Maximum gap near the Fermi level, maximum shift of a host atom and outward shift of the neighbours for a set of point defects in crystals that contain antimony

The maximum gap near the Fermi level, maximum shift of a host atom and outward shift of the neighbours in this table were calculated for 16 point defects in crystals that contain antimony with r2SCAN. The calculations were run in the unnamed code.

| crystal | crystal structure | defect | max. gap near the Fermi level (eV) | max. shift of a host atom (Å) | mean outward shift of neighbours (Å) |
|---|---|---|---|---|---|
| PbSb2S3O3 | Cm | Pb-on-Sb antisite, cell of 27 atoms | 1.642 | 0.286 | 0.193 |
| NiSbO3 | R3 | Sb-on-Ni antisite (site 1 of 2), cell of 40 atoms | 1.441 | 0.475 | 0.161 |
| Tl3SbS3 | R3m | Tl vacancy, cell of 27 atoms | 1.861 | 0.232 | 0.129 |
| Ga2SbAs | P-4m2 | Sb-on-As antisite, cell of 32 atoms | 0.479 | 0.137 | 0.124 |
| ScPdSb | half-Heusler | Pd-on-Sc antisite, cell of 24 atoms | 0.445 | 0.086 | 0.086 |
| Bi3SbTe5Se | – | Se-on-Bi antisite (site 1 of 3), sheet, cell of 20 atoms | 0.711 | 0.719 | 0.036 |
| ScSbTe2Se | – | Te-on-Se antisite, sheet, cell of 35 atoms | 1.238 | 0.054 | 0.029 |
| BaMn2Sb2 | I4/mmm | Ba vacancy, cell of 24 atoms | 0.631 | 0.147 | 0.025 |
| TaGa2SbO8 | Cmmm | O vacancy (next to 1 Ga, 1 Sb and 1 Ta), cell of 23 atoms | 1.998 | 0.446 | −0.009 |
| ScNiSb | half-Heusler | Sb-on-Sc antisite, cell of 48 atoms | 0.340 | 0.069 | −0.009 |
| Al2Ga3InSb6 | Cm | In-on-Sb antisite (site 3 of 4), cell of 36 atoms | 0.275 | 0.072 | −0.011 |
| Mg3Sb2 | P-3m1 | Sb vacancy, cell of 44 atoms | 0.664 | 0.377 | −0.066 |
| RbGaSbH | P3m1 | Ga-on-Sb antisite, cell of 36 atoms | 0.614 | 0.134 | −0.101 |
| Al2InSb3 | Cm | Al-on-In antisite (site 2 of 2), cell of 24 atoms | 1.260 | 0.125 | −0.107 |
| Al2In2Sb3As | Pm | Al-on-In antisite (site 4 of 4), cell of 32 atoms | 0.591 | 0.119 | −0.118 |
| Al3Sb2P | Imm2 | P-on-Sb antisite, cell of 30 atoms | 1.274 | 0.221 | −0.208 |

Where the maximum shift of a host atom is larger, the maximum gap near the Fermi level is mostly larger as well. Not every pair follows the pattern. For the Sb-on-As antisite in Ga2SbAs and the Te-on-Se antisite in ScSbTe2Se, the maximum shifts of a host atom are 0.137 Å and 0.054 Å, so the Sb-on-As antisite in Ga2SbAs has the larger maximum shift of a host atom, yet the maximum gaps near the Fermi level are 0.479 eV and 1.238 eV, and the maximum gap near the Fermi level of the Sb-on-As antisite in Ga2SbAs is the smaller one. Likewise, the Se-on-Bi antisite in Bi3SbTe5Se has a larger maximum shift of a host atom than the Tl vacancy in Tl3SbS3 (0.719 Å and 0.232 Å), and yet the maximum gap near the Fermi level of the Se-on-Bi antisite in Bi3SbTe5Se, 0.711 eV, is smaller than that of the Tl vacancy in Tl3SbS3, 1.861 eV. For the 3 crystals in the table that contain oxygen, the mean maximum shift of a host atom comes to 0.402 Å. The remaining crystals have a mean of 0.192 Å.